Calculations with PBE in GPAW gave the volume per atom and density of 15 crystals of space group R32. The table shows the results. The formula alone gives the mean atomic mass. No calculation is needed for it.

| crystal | mean atomic mass (u) | volume per atom (Å³) | density (g/cm³) |
|---|---|---|---|
| VMo2N3 | 47.5 | 9.67 | 8.15 |
| VW2N3 | 76.8 | 9.79 | 13.02 |
| VCrO3 | 30.2 | 10.15 | 4.94 |
| SrAl2SnO6 | 35.6 | 10.81 | 5.47 |
| Ta2NbN3 | 82.8 | 10.91 | 12.60 |
| BaAl2PbO6 | 49.4 | 11.70 | 7.02 |
| ZrBe5 | 22.7 | 11.72 | 3.22 |
| KLiTa2O6 | 50.4 | 12.38 | 6.76 |
| CdSnO3 | 55.8 | 13.33 | 6.95 |
| TaRu11 | 107.7 | 14.09 | 12.70 |
| BaLa2TiO6 | 55.9 | 18.29 | 5.08 |
| Li5Sb | 26.1 | 18.39 | 2.35 |
| Au5Sb | 184.4 | 19.37 | 15.81 |
| AlB2As3 | 45.6 | 20.67 | 3.66 |
| GaInSe3 | 84.3 | 24.43 | 5.73 |

There is a trend between the mean atomic mass and the density. Crystals with a higher mean atomic mass mostly show a higher density. An exception is BaLa2TiO6. Its mean atomic mass of 55.9 u is higher than the 47.5 u of VMo2N3. Its density of 5.08 g/cm³ is lower than the 8.15 g/cm³ of VMo2N3. BaLa2TiO6 is less dense than VMo2N3, although its atoms are heavier. The reason is that they take up more room: 18.29 Å³ per atom against 9.67 Å³.

Volumes from PBE are usually slightly larger than measured ones, so densities are slightly too low.